### Table of change in volume per atom, substitution energy and distance to the site's neighbours for gallium-doped crystals

For 9 gallium-doped crystals, the change in volume per atom, substitution energy and distance to the site's neighbours were calculated with PET-OMAD-S+D3(BJ) using UPET. The values are given below.

```
crystal     crystal structure                                                               defect  change in volume (%)  substitution energy (eV)  mean distance to neighbours (Å)
TiO2                 P4_2/mnm  Ga-doped, +1.2% biaxial strain in the (001) plane, cell of 24 atoms                 0.122                     5.306                            1.985
SiC                    P6_3mc                                           Ga-doped, cell of 48 atoms                 0.770                     2.349                            1.973
SiGeO4                P-42_1m                                           Ga-doped, cell of 24 atoms                 1.128                     1.373                            1.927
GeC                      P3m1                                           Ga-doped, cell of 30 atoms                 0.453                     0.852                            2.005
Cu2ZnSnS4               I-42m                                           Ga-doped, cell of 32 atoms                 0.526                     0.447                            2.294
AlInAsP                  P3m1                                           Ga-doped, cell of 36 atoms                -0.033                     0.242                            2.431
Zn3Cd2Se4S                R3m                                           Ga-doped, cell of 40 atoms                -0.883                     0.229                            2.336
Ru4Si3Ge                   R3                                           Ga-doped, cell of 32 atoms                -0.096                     0.083                            2.691
Hg2TeSe                   R3m                                           Ga-doped, cell of 28 atoms                -1.350                    -0.560                            2.498
```

The smallest change in volume per atom is obtained for Ga-doped Hg2TeSe (-1.350 %) and the largest change in volume per atom for Ga-doped SiGeO4 (1.128 %). Where a crystal has a larger distance to the site's neighbours than another, its change in volume per atom is in most cases smaller. An exception is found for Ga-doped Cu2ZnSnS4 and Ga-doped TiO2: Ga-doped Cu2ZnSnS4 has the larger distance to the site's neighbours of the two (2.294 Å against 1.985 Å), yet its change in volume per atom is larger (0.526 % against 0.122 %). Averaged over the 3 crystals that contain silicon, the change in volume per atom comes to 0.601 %, while the other crystals give a mean of -0.194 %. All defects are taken as neutral, with energies given relative to the pure elements as the source and sink of atoms.